Calculated with PBEsol in VASP: minimum optical phonon frequency and density of states near the Fermi level of 9 crystals that contain magnesium.

```
crystal        structure  min. optical phonon at Γ (cm⁻¹)  DOS within 0.2 eV of the Fermi level (states/eV per atom)
Lu2MgC2            P-3m1                           145.23                                                       0.05
Mg3Hg2O5            Immm                            41.83                                                       0.12
Mg2ZnHgSe4          P4mm                           −40.49                                                       0.12
LiMgSb            P4/nmm                            69.41                                                       0.18
LiMgH2            P4/mmm                          −399.28                                                       0.22
MgAl2AgAu2         P-3m1                            60.66                                                       0.25
MgAg3         Cu3Au type                           107.24                                                       0.28
MgAgSn      half-Heusler                           141.20                                                       0.35
MgZrGaRu           F-43m                           119.23                                                       0.61
```

Sorting by density of states near the Fermi level does not bring out any clear order in minimum optical phonon frequency. Lu2MgC2 has the highest minimum optical phonon frequency in the table, 145.23 cm⁻¹. LiMgH2 has the lowest, −399.28 cm⁻¹. Imaginary frequencies appear in the table as negative values. Where one occurs, the structure is not stable as given.